### Crystals that contain oxygen: density and volume per atom

Below are 9 crystals that contain oxygen. Their density and volume per atom come from calculations with PBE+U in VASP 6.6.1. The mean atomic mass is fixed by the formula. The calculations do not change it.

```
crystal             density (g/cm³)  mean atomic mass (u)  volume per atom (Å³)
SiO2 (P6_222)                 2.371                    20                14.026
V2O5 (R-3m)                   2.440                    26                17.683
GeO2 (P6_222)                 3.346                    35                17.309
CaTiO3 (P4mm)                 3.712                    27                12.162
Ni3O4 (Fd-3m)                 6.229                    34                 9.143
Ga2InCuO4 (P-6m2)             6.439                    48                12.309
Zr2HfTiO8 (P-42m)             6.709                    45                11.071
HfTiPb2O6 (P4/mmm)            9.050                    74                13.519
HfO2 (P4_2/nmc)              10.381                    70                11.223
```

Of all the crystals, HfO2 has the highest density (10.381 g/cm³). SiO2 has the lowest density (2.371 g/cm³). There is a trend in the table. Crystals with a higher mean atomic mass tend to have a higher density. GeO2 does not fit the trend when compared with CaTiO3. It has the higher mean atomic mass of the two (35 u and 27 u). However, its density is lower (3.346 g/cm³ and 3.712 g/cm³). The atoms of GeO2 are heavier than those of CaTiO3. Still, GeO2 has the lower density. This is because each atom takes more space, 17.309 Å³ against 12.162 Å³. Of the crystals in the table, 3 contain hafnium. On average, their density is 8.713 g/cm³. For the remaining ones it is 4.090 g/cm³.